Oxygen vacancies in crystals that contain oxygen: gap between filled and empty levels and maximum atomic spin moment

For 8 oxygen vacancies in crystals that contain oxygen, the gap between filled and empty levels and maximum atomic spin moment were calculated with r2SCAN in the unnamed code, and the results are collected below. The geometries were taken from an earlier relaxation with PBEsol, a method different from the one used here.

| crystal | crystal structure | defect | gap between filled and empty levels (eV) | max. spin moment of an atom (μB) |
|---|---|---|---|---|
| MgCoO2 | Pc | O vacancy (next to 3 Co and 1 Mg), cell of 31 atoms | 1.02 | 2.33 |
| ScFeO3 | R32 | O vacancy (next to 2 Fe and 2 Sc), cell of 39 atoms | 0.23 | 3.78 |
| SrTiGeO5 | P2_1/c | O vacancy (site 4 of 5), cell of 31 atoms | 0.02 | 0.39 |
| LaFeBi2O6 | R3 | O vacancy (4-fold site), cell of 29 atoms | 0.02 | 3.60 |
| ZrHfTi2O8 | C222 | O vacancy (next to 2 Ti and 1 Zr), cell of 35 atoms | 0.00 | 0.21 |
| NaV3O8 | P2_1/m | O vacancy (site 1 of 8), cell of 47 atoms | 0.00 | 0.29 |
| MgV2O6 | Amm2 | O vacancy (2-fold site), cell of 35 atoms | 0.00 | 0.67 |
| Sr2LaRuO6 | R-3 | O vacancy, cell of 29 atoms | 0.00 | 1.33 |

On the whole, the maximum atomic spin moment is larger where the gap between filled and empty levels is larger, although the rule is not strict. The O vacancy in SrTiGeO5 and the O vacancy in Sr2LaRuO6 provide a counterexample. The gap between filled and empty levels of the O vacancy in SrTiGeO5 is larger (0.02 eV against 0.00 eV), but the maximum atomic spin moment of the O vacancy in SrTiGeO5 is smaller (0.39 μB against 1.33 μB). The largest maximum atomic spin moment belongs to the O vacancy in ScFeO3 (3.78 μB) and the smallest to the O vacancy in ZrHfTi2O8 (0.21 μB).